**Crystals that contain strontium, calculated mean nearest-neighbour distances**

For 18 crystals that contain strontium we calculated the mean nearest-neighbour distances with SevenNet-0 in SevenNet. The values are set out in the following table. The mean atomic mass is derived from the formula, not from the calculations.

\begin{tabular}{lrr}
\hline
crystal & mean nearest-neighbour distance (Å) & mean atomic mass (u) \\
\hline
Sr2LiRuO6 (I4/m) & 2.06 & 37.9 \\
SrHfAl2O6 (R32) & 1.97 & 41.6 \\
BaSrTi2O6 (Imm2) & 2.06 & 41.7 \\
Sr3CaSi8 (R32) & 2.65 & 44.0 \\
SrMoTeO6 (P312) & 2.04 & 45.2 \\
Sr2NbSnO6 (P4/mmm) & 2.22 & 48.3 \\
Sr2HfTiO6 (Pmm2) & 2.10 & 49.8 \\
BaSrZr2O6 (R3m) & 2.24 & 50.3 \\
Sr2HfSnO6 (Fm-3m) & 2.23 & 56.8 \\
Sr2HfSnO6 (P4/mmm) & 2.23 & 56.8 \\
SrAgOF (P4/nmm) & 2.50 & 57.6 \\
Sr3Hf2SnO9 (P4/mmm) & 2.23 & 58.8 \\
SrZrSnPbO6 (P4/mmm) & 2.24 & 60.1 \\
KSrHfBiO6 (P4/nmm) & 2.25 & 61.0 \\
SrTaPbBiO6 (Amm2) & 2.08 & 78.1 \\
SrTe (rock salt) & 3.36 & 107.6 \\
SrSn3Te4 (Pm-3m) & 3.28 & 119.3 \\
SrFe2Bi2 (I4/mmm) & 2.87 & 123.5 \\
\hline
\end{tabular}

The largest mean nearest-neighbour distance belongs to SrTe (3.36 Å) and the smallest to SrHfAl2O6 (1.97 Å). The data suggest that the mean nearest-neighbour distance is generally larger for crystals with a higher mean atomic mass. This does not hold for every pair. SrTaPbBiO6 has the higher mean atomic mass (78.1 u against 44.0 u for Sr3CaSi8), yet its mean nearest-neighbour distance is smaller: 2.08 Å against 2.65 Å.